# Calculated bulk modulus, volume per atom, longitudinal speed of sound and Young's modulus of crystals that contain magnesium

This table collects the bulk modulus, volume per atom, longitudinal speed of sound and Young's modulus of 10 crystals that contain magnesium. Each value was calculated in UPET with PET-OMAD-S.

```
crystal       structure  bulk modulus (GPa)  volume per atom (Å³)  longitudinal speed of sound (km/s)  Young's modulus (GPa)
MgSe        zinc blende                  44                26.152                                 4.2                  30.66
MgGeAs2           I-42d                  55                24.640                                 4.6                  64.14
Mg3ZnO4            Cmmm                 171                 9.465                                 8.4                 266.05
Ca2MgS3           P-3m1                  64                20.585                                 6.6                 100.81
MgCd7Si4          P-43m                  63                21.361                                 3.8                  49.36
Li2Mg2BiAs        P-4m2                  38                22.387                                 4.2                  65.76
Mg2AlGaAu4        P-6m2                 103                17.700                                 3.8                 105.08
MgWH2O5             P-1                  53                11.872                                 4.4                  67.20
MgScGe         P6_3/mmc                  72                18.529                                 5.5                 108.16
Mg5Al3             Amm2                  47                19.684                                 5.2                  23.62
```

With 266.05 GPa, the Young's modulus of Mg3ZnO4 is the highest in the table. That of Mg5Al3, 23.62 GPa, is the lowest. The bulk modulus and the Young's modulus tend to rise together: where the bulk modulus is higher, the Young's modulus is mostly higher too. The comparison of MgCd7Si4 with Li2Mg2BiAs departs from the trend: the bulk modulus is 63 GPa for MgCd7Si4 and 38 GPa for Li2Mg2BiAs, but the Young's modulus is 49.36 GPa and 65.76 GPa, so MgCd7Si4 has the lower value.